Below are the surface energy, ionisation energy, electron affinity and band gap of 7 films that contain oxygen. Every value was computed with PBEsol using GPAW 26.7.0.

```
crystal          crystal structure    film  surface energy (J/m²)  ionisation energy (eV)  electron affinity (eV)  band gap (eV)
Bi2SeO2(100)                I4/mmm   3.9 Å                  0.429                   5.016                    3.50           1.52
ZrCu2WO6(11-20)                R-3   5.2 Å                  0.589                   5.643                    3.98           1.66
ZrO2(100)                   Pca2_1   5.3 Å                  1.291                   7.367                    3.65           3.72
GeO2(100)                   rutile  17.7 Å                  1.101                   8.272                    6.44           1.83
SiGeO4(010)                 P2_1/c   4.3 Å                  1.119                   8.681                    5.47           3.21
CaTiO3(001)                   Pnma   8.0 Å                  1.119                   6.149                    3.85           2.30
MgZn2O3(010)                  Imm2  14.5 Å                  1.078                   6.203                    4.62           1.58
```

The surface energy ranges from 0.429 J/m² for Bi2SeO2(100) up to 1.291 J/m² for ZrO2(100). A larger band gap tends to go with a higher surface energy, although not in every case. One exception is ZrCu2WO6(11-20) against MgZn2O3(010): ZrCu2WO6(11-20) has the larger band gap (1.66 eV against 1.58 eV), yet its surface energy is lower, at 0.589 J/m² compared with 1.078 J/m².